Calculated mean nearest-neighbour distance, band gap and formation energy of crystals of space group Fd-3m

For 8 crystals of space group Fd-3m, the table gives the mean nearest-neighbour distance, band gap and formation energy as calculated with WC in GPAW 26.7.0.

```
crystal	mean nearest-neighbour distance (Å)	band gap (eV)	formation energy (eV/atom)
Hf3N4	2.1071	0.804	-1.6870
Sn3N4	2.1186	0.512	0.0784
Zr3N4	2.1188	0.498	-1.6414
CsAlO2	2.1662	4.325	-2.5557
HfS2	2.5363	0.424	-1.5995
SnS2	2.5721	1.060	-0.4399
CsAlS2	2.6952	1.833	-1.0903
CsAlSe2	2.8480	0.517	-0.8304
```

The band gap does not follow the mean nearest-neighbour distance in any recognisable way within this table. The 3 crystals that contain caesium have a mean band gap of 2.225 eV, the others one of 0.660 eV. The largest band gap in the table belongs to CsAlO2, the smallest band gap to HfS2.